Listed here are 7 films with (010) faces that contain selenium with their band gap and ionisation energy, calculated at the PBE level using VASP. I took the structures from an earlier relaxation with PBEsol.

| crystal | crystal structure | film | band gap (eV) | ionisation energy (eV) |
|---|---|---|---|---|
| Ge3Sn2Te3Se2(010) | Cm | 4.2 Å | 0.505 | 4.353 |
| Ge3Sn3Te3SeS2(010) | Cm | 12.4 Å | 0.682 | 4.652 |
| GaCuSeS(010) | Cc | 7.7 Å | 1.252 | 5.229 |
| Ga2Se3(010) | Cc | 17.5 Å | 1.301 | 5.335 |
| SnPb4Se5(010) | R-3m | 4.3 Å | 1.336 | 4.597 |
| ZnCd2SeS2(010) | Imm2 | 12.2 Å | 1.512 | 5.697 |
| RbBSe3(010) | P2_1/c | 6.1 Å | 1.877 | 3.776 |

Of the crystals in the table, ZnCd2SeS2(010) has the highest ionisation energy (5.697 eV) and RbBSe3(010) the lowest (3.776 eV). In this table, the band gap and the ionisation energy show no clear relation to each other. Crystals that contain sulfur, of which there are 3, average 5.193 eV in ionisation energy, while the others average 4.515 eV.